# Crystals of space group P3m1: calculated minimum direct gaps

For 9 crystals of space group P3m1, the minimum direct gaps were obtained from PBE calculations in SIESTA and are collected in the following table. Prior to these calculations, all structures were relaxed at the r2SCAN level. Unlike the other columns, the mean atomic mass is determined by the composition alone and was not calculated.

```
crystal	minimum direct gap (eV)	mean atomic mass (u)
YAlBN3	2.1	28
ScGa2BN4	2.6	31
ScAl2BN4	2.4	21
SiC	3.1	20
Al8Sb3As3P2	0.2	54
Si3Ge5	0.5	56
ScAlBN3	2.7	21
Zn2SeS	1.8	60
ScIn2BN4	0.8	43
```

Among the crystals considered, SiC has the largest minimum direct gap, at 3.1 eV, while the smallest minimum direct gap, 0.2 eV, is obtained for Al8Sb3As3P2. Crystals with a higher mean atomic mass tend to have a smaller minimum direct gap. An exception is found for Zn2SeS and Al8Sb3As3P2. The mean atomic mass of Zn2SeS is higher (60 u against 54 u), yet its minimum direct gap is larger (1.8 eV against 0.2 eV).

Whether all of these crystals can actually be prepared is not shown by calculations of this type, and some of them exist only as theoretical structures.